## Calculated mean nearest-neighbour distance, surface energy and work function of films with (110) faces

Calculations with PBEsol in VASP 6.6.1 give the mean nearest-neighbour distance, surface energy and work function for each of the 10 films with (110) faces in the table.

```
crystal       crystal structure    film  mean nearest-neighbour distance (Å)  surface energy (J/m²)  work function (eV)
W(110)                      bcc  11.2 Å                                 2.68                  3.608                 4.9
W3Mo4(110)                 C2/m   8.6 Å                                 2.60                  3.494                 4.5
FeNi(110)                P4/mmm   7.0 Å                                 2.43                  2.766                 4.7
WSi2(110)                I4/mmm   4.6 Å                                 2.53                  2.503                 4.5
Ti2ZnPd(110)             P4/mmm   6.8 Å                                 2.64                  1.890                 4.4
ZrHfZn(110)                I4mm   6.8 Å                                 2.78                  1.875                 4.2
CoNiSi4(110)           I4_1/amd   3.8 Å                                 2.28                  1.743                 4.7
YAl(110)              CsCl type  15.1 Å                                 3.07                  1.237                 3.4
Al(110)                     fcc  12.8 Å                                 2.81                  1.149                 4.2
Li2SnPb(110)            Heusler   9.9 Å                                 2.99                  0.532                 3.5
```

The surface energy mostly follows the work function: crystals with a larger work function generally show a higher surface energy. An exception can be seen in CoNiSi4(110) and W3Mo4(110). With a work function of 4.7 eV against 4.5 eV, CoNiSi4(110) has the larger work function, and still its surface energy is lower: 1.743 J/m² against 3.494 J/m² for W3Mo4(110). The highest surface energy belongs to W(110), at 3.608 J/m². The lowest surface energy belongs to Li2SnPb(110), at 0.532 J/m². A mean surface energy of 3.202 J/m² is found for the 3 crystals that contain tungsten, against 1.599 J/m² for the remaining ones.